### Results for point defects in crystals that contain selenium: defect formation energy and gap between filled and empty levels

This table gives computed defect formation energy and gap between filled and empty levels for 8 point defects in crystals that contain selenium. The calculations used PBEsol as implemented in the unnamed code.

| crystal | crystal structure | defect | defect formation energy (eV) | gap between filled and empty levels (eV) |
|---|---|---|---|---|
| GeSe2 | Fdd2 | Ge vacancy (site 1 of 2), cell of 35 atoms | 0.9 | 1.2 |
| Sn2SeS3 | – | Se-on-S antisite (site 1 of 3), sheet, cell of 36 atoms | 0.2 | 0.9 |
| Zn3Te2Se | P3m1 | Se-on-Te antisite (site 2 of 4), cell of 36 atoms | -0.5 | 0.5 |
| In2CuAgTe2Se2 | C2 | Se interstitial, cell of 33 atoms | 1.1 | 0.1 |
| Se | P3_121 | Cu interstitial, cell of 28 atoms | 1.2 | 0.0 |
| SnPb5Se2S4 | Cmmm | S-on-Pb antisite (site 3 of 3), cell of 24 atoms | 2.8 | 0.0 |
| Sn3Pb3Se5S | P3m1 | Sn vacancy (site 2 of 3), cell of 35 atoms | 1.2 | 0.0 |
| Pb7Se2S5 | C2/m | Pb interstitial, cell of 29 atoms | 2.7 | 0.0 |

Crystals with a larger gap between filled and empty levels tend to have a lower defect formation energy. The trend is not strict. The trend does not hold for the Ge vacancy in GeSe2 and the Se-on-Te antisite in Zn3Te2Se. The Ge vacancy in GeSe2 has a gap between filled and empty levels of 1.2 eV, which is larger than the 0.5 eV of the Se-on-Te antisite in Zn3Te2Se. Its defect formation energy of 0.9 eV is still higher than the -0.5 eV of the Se-on-Te antisite in Zn3Te2Se. The defect formation energy reaches its maximum of 2.8 eV for the S-on-Pb antisite in SnPb5Se2S4. Its minimum, -0.5 eV, belongs to the Se-on-Te antisite in Zn3Te2Se.